## Crystals of space group P-3m1, calculated formation energy, elastic constant C12 and maximum zone-centre phonon frequency without LO shift

This table holds calculated formation energy, elastic constant C12 and maximum zone-centre phonon frequency without LO shift of 16 crystals of space group P-3m1. Method: PET-MAD-S 1.6, program: UPET.

```json
[
  {"crystal": "Al2W4CN", "formation energy (eV/atom)": -0.0448, "C12 (GPa)": 174.5, "max. phonon at Γ, no LO shift (cm⁻¹)": 705.0},
  {"crystal": "TiAlMoC", "formation energy (eV/atom)": -0.5115, "C12 (GPa)": 69.4, "max. phonon at Γ, no LO shift (cm⁻¹)": 630.6},
  {"crystal": "Nb4Ru2CN", "formation energy (eV/atom)": -0.5405, "C12 (GPa)": 117.6, "max. phonon at Γ, no LO shift (cm⁻¹)": 591.0},
  {"crystal": "Nb4Al2CN", "formation energy (eV/atom)": -0.7025, "C12 (GPa)": 102.4, "max. phonon at Γ, no LO shift (cm⁻¹)": 628.2},
  {"crystal": "Al6CuPt2", "formation energy (eV/atom)": -0.7033, "C12 (GPa)": 86.9, "max. phonon at Γ, no LO shift (cm⁻¹)": 291.3},
  {"crystal": "La2CdPd4Pb", "formation energy (eV/atom)": -0.7504, "C12 (GPa)": 70.6, "max. phonon at Γ, no LO shift (cm⁻¹)": 144.3},
  {"crystal": "Hf2TaC3", "formation energy (eV/atom)": -1.0159, "C12 (GPa)": 117.1, "max. phonon at Γ, no LO shift (cm⁻¹)": 630.0},
  {"crystal": "BaSrMg4P4", "formation energy (eV/atom)": -1.1517, "C12 (GPa)": 26.6, "max. phonon at Γ, no LO shift (cm⁻¹)": 365.4},
  {"crystal": "Ba2NbSbSe6", "formation energy (eV/atom)": -1.2640, "C12 (GPa)": 25.0, "max. phonon at Γ, no LO shift (cm⁻¹)": 259.0},
  {"crystal": "Ba2ZrHfTe6", "formation energy (eV/atom)": -1.4039, "C12 (GPa)": 31.8, "max. phonon at Γ, no LO shift (cm⁻¹)": 205.8},
  {"crystal": "Mg3Se2S", "formation energy (eV/atom)": -1.5388, "C12 (GPa)": 37.6, "max. phonon at Γ, no LO shift (cm⁻¹)": 349.4},
  {"crystal": "Ba2ZrHfSe6", "formation energy (eV/atom)": -1.8891, "C12 (GPa)": 29.8, "max. phonon at Γ, no LO shift (cm⁻¹)": 264.0},
  {"crystal": "Cs2NaBr3", "formation energy (eV/atom)": -2.0070, "C12 (GPa)": 10.4, "max. phonon at Γ, no LO shift (cm⁻¹)": 156.6},
  {"crystal": "Ba2MgBr6", "formation energy (eV/atom)": -2.2608, "C12 (GPa)": 30.1, "max. phonon at Γ, no LO shift (cm⁻¹)": 303.6},
  {"crystal": "Sr3SeS2", "formation energy (eV/atom)": -2.4693, "C12 (GPa)": 25.8, "max. phonon at Γ, no LO shift (cm⁻¹)": 263.1},
  {"crystal": "Rb4NbGaF12", "formation energy (eV/atom)": -3.2165, "C12 (GPa)": 17.7, "max. phonon at Γ, no LO shift (cm⁻¹)": 666.5}
]
```

Of all crystals here, Al2W4CN has the highest elastic constant C12 and Cs2NaBr3 the lowest. The elastic constant C12 and the formation energy tend to rise together: a higher elastic constant C12 mostly comes with a higher formation energy. Hf2TaC3 does not fit this trend. Its elastic constant C12 is higher than that of TiAlMoC (117.1 GPa against 69.4 GPa), yet its formation energy is lower (-1.0159 eV/atom against -0.5115 eV/atom). The 3 crystals that contain nitrogen have a mean elastic constant C12 of 131.5 GPa, the others one of 44.5 GPa.